For 12 crystals with the rutile structure that contain oxygen, the table gives the lattice parameter a and density. These are calculated values, obtained with PW91 in SIESTA 5.4.2. The mean atomic mass column is read off the formula of each crystal and was not calculated.

```
crystal  mean atomic mass (u)   a (Å)  density (g/cm³)
SiO2                       20  4.2360            4.104
TiO2                       27  4.6371            4.152
MnO2                       29  4.4442            5.062
NbO2                       42  4.9603            5.761
GeO2                       35  4.5082            5.798
SnO2                       50  4.8658            6.428
PdO2                       46  4.5597            6.878
PbO2                       80  5.1181            8.638
HfO2                       70  4.8606            9.144
TaO2                       71  4.9840            9.862
WO2                        72  5.0021           10.573
OsO2                       74  4.5117           11.281
```

Of all the crystals in the table, PbO2 has the largest lattice parameter a, 5.1181 Å, and SiO2 the smallest, 4.2360 Å. If we compare two crystals, the one with the higher mean atomic mass will in most cases also have the larger lattice parameter a. OsO2 and NbO2 go against the tendency. Although the mean atomic mass of OsO2 is higher (74 u versus 42 u), its lattice parameter a is smaller than that of NbO2 (4.5117 Å versus 4.9603 Å). A clear trend appears in SiO2 4.2360 Å, GeO2 4.5082 Å, SnO2 4.8658 Å, PbO2 5.1181 Å: as one element moves down its group, the lattice parameter a goes up at each step.